For this exercise we took 9 crystals that contain selenium and calculated their band gap and effective hole mass with PBE, using SIESTA 5.4.2. The results are in the table. As a first step, done beforehand, the crystal structures had been relaxed with PBEsol.

| crystal | structure | band gap (eV) | hole mass (mₑ) |
|---|---|---|---|
| MgZn2CdSe4 | Amm2 | 1.508 | 0.37 |
| Mg5TeSe2S2 | I4mm | 1.296 | 0.47 |
| Pb6SeS5 | P-6m2 | 1.283 | 0.26 |
| Zn4Cd6TeSe3S6 | P1 | 1.243 | 0.27 |
| CdSe2 | Pa-3 | 0.765 | 0.41 |
| LiScSe2 | P-6m2 | 0.664 | 0.59 |
| Zn5CdTe5Se | P3m1 | 0.651 | 0.30 |
| Cd4TeSeS2 | Cm | 0.644 | 0.27 |
| Zn6Te2SeS3 | P3m1 | 0.622 | 0.32 |

Of all the crystals, LiScSe2 had the largest effective hole mass (0.59 mₑ), while Pb6SeS5 had the smallest (0.26 mₑ). We also compared the band gap with the effective hole mass, but in this table the two showed no clear relation.

It is common for PBE to give band gaps smaller than those found by measurement. Calculations like these did not tell us whether all of these crystals can actually be made. Some of them exist only on paper.